For 11 crystals that contain silver, we calculated the maximum zone-centre phonon frequency without LO shift, minimum optical phonon frequency and mean nearest-neighbour distance with PET-OMAD-S, using UPET. The results are collected in the following table.

```
crystal         structure  max. phonon at Γ, no LO shift (cm⁻¹)  min. optical phonon at Γ (cm⁻¹)  mean nearest-neighbour distance (Å)
Ag2HgSnSe3S            Cm                                304.53                             23.1                               2.5175
Ag2O                Pn-3m                                561.19                             26.1                               2.0397
AlAgS2               P3m1                                440.62                             42.9                               2.3979
AgPtIr3               R3m                                201.93                             52.0                               2.6984
AlAgAu                R3m                                299.29                             64.3                               2.6507
Ag3AuPd3Sb           Pmmm                                185.42                             66.3                               2.7823
Al6CuAg            P4/mmm                                318.67                             74.9                               2.7482
LaAgO2               R-3m                                556.92                             82.8                               2.1107
Ag2Sn        antifluorite                                150.06                             90.5                               2.7736
TiAlAgRu            F-43m                                285.06                            130.9                               2.6734
V3Ag           Cu3Au type                                279.40                            132.2                               2.6997
```

Crystals with a larger mean nearest-neighbour distance mostly have a lower maximum zone-centre phonon frequency without LO shift. An exception: Al6CuAg has a mean nearest-neighbour distance of 2.7482 Å and TiAlAgRu one of 2.6734 Å, so the mean nearest-neighbour distance of Al6CuAg is larger. Even so, the maximum zone-centre phonon frequency without LO shift of Al6CuAg (318.67 cm⁻¹) is higher than that of TiAlAgRu (285.06 cm⁻¹). The mean nearest-neighbour distance is almost equal for Al6CuAg (2.7482 Å) and Ag2Sn (2.7736 Å). Their maximum zone-centre phonon frequency without LO shift differs clearly, with 318.67 cm⁻¹ against 150.06 cm⁻¹.